The table below lists the volume per atom and effective electron mass of 11 crystals of three elements. All values were calculated with optB88-vdW in CP2K.

```json
[
  {"crystal": "Si2PbN4", "structure": "P2_1/m", "volume per atom (Å³)": 13.32, "electron mass (mₑ)": 0.4},
  {"crystal": "Li3AgF4", "structure": "Pm-3m", "volume per atom (Å³)": 11.72, "electron mass (mₑ)": 0.6},
  {"crystal": "SrTiO3", "structure": "cubic perovskite", "volume per atom (Å³)": 12.18, "electron mass (mₑ)": 0.6},
  {"crystal": "Li2W2O7", "structure": "P-1", "volume per atom (Å³)": 12.42, "electron mass (mₑ)": 3.6},
  {"crystal": "BaTiO3", "structure": "cubic perovskite", "volume per atom (Å³)": 13.09, "electron mass (mₑ)": 0.6},
  {"crystal": "ScPtSb", "structure": "half-Heusler", "volume per atom (Å³)": 22.01, "electron mass (mₑ)": 0.1},
  {"crystal": "MgZnSe2", "structure": "R3m", "volume per atom (Å³)": 25.44, "electron mass (mₑ)": 0.1},
  {"crystal": "GaInS2", "structure": "P-3m1", "volume per atom (Å³)": 24.71, "electron mass (mₑ)": 0.1},
  {"crystal": "ZrHf3O8", "structure": "Cmmm", "volume per atom (Å³)": 10.78, "electron mass (mₑ)": 1.0},
  {"crystal": "Sn2PF", "structure": "Pmn2_1", "volume per atom (Å³)": 25.53, "electron mass (mₑ)": 0.3},
  {"crystal": "B2PN", "structure": "Cmm2", "volume per atom (Å³)": 13.03, "electron mass (mₑ)": 0.4}
]
```

The largest volume per atom in the table was found for Sn2PF (25.53 Å³), the smallest for ZrHf3O8 (10.78 Å³). On the whole, the volume per atom decreased as the effective electron mass increased, so that crystals with a larger effective electron mass mostly had a smaller volume per atom.

This did not hold for Li2W2O7 and Li3AgF4. The effective electron mass of Li2W2O7, 3.6 mₑ, exceeded that of Li3AgF4, 0.6 mₑ, but the volume per atom of Li2W2O7 was larger, at 12.42 Å³ against 11.72 Å³. A mean volume per atom of 12.12 Å³ was found for the 4 crystals that contain oxygen, and one of 19.39 Å³ for the rest.